Data set on crystals of space group Amm2, with density and formation energy

This entry records density and formation energy of 9 crystals of space group Amm2. The values were calculated with HSE06, using the unnamed plane-wave code. The mean atomic mass came from the formula, not from the calculations.

| crystal | mean atomic mass (u) | density (g/cm³) | formation energy (eV/atom) |
|---|---|---|---|
| Hf2Co4SiGe3 | 84 | 10.093 | -0.35 |
| Ti2Pd3WGe3 | 91 | 9.872 | -0.51 |
| TiAl4Mo | 42 | 4.568 | -0.33 |
| Hf3Nb3B4 | 86 | 10.526 | -0.61 |
| Hf3Ta5N8 | 97 | 14.847 | -1.36 |
| Ta2Co4Si3Ge | 75 | 9.952 | -0.24 |
| TiTaAl4 | 56 | 5.905 | -0.39 |
| Ni2BC | 35 | 7.373 | 0.20 |
| Al3NiCuPt | 66 | 8.176 | -0.59 |

In most pairs of crystals, the one with the higher formation energy had the lower mean atomic mass. Hf2Co4SiGe3 and Al3NiCuPt did not fit the tendency. Hf2Co4SiGe3 had the higher formation energy, -0.35 eV/atom against -0.59 eV/atom, and still the higher mean atomic mass, 84 u against 66 u.

Another exception was found for Ta2Co4Si3Ge and TiTaAl4. The formation energy of Ta2Co4Si3Ge was higher (-0.24 eV/atom against -0.39 eV/atom for TiTaAl4), but its mean atomic mass of 75 u was higher than the 56 u of TiTaAl4. A mean formation energy of -0.77 eV/atom was found for the 3 crystals that contain hafnium, and of -0.31 eV/atom for the others.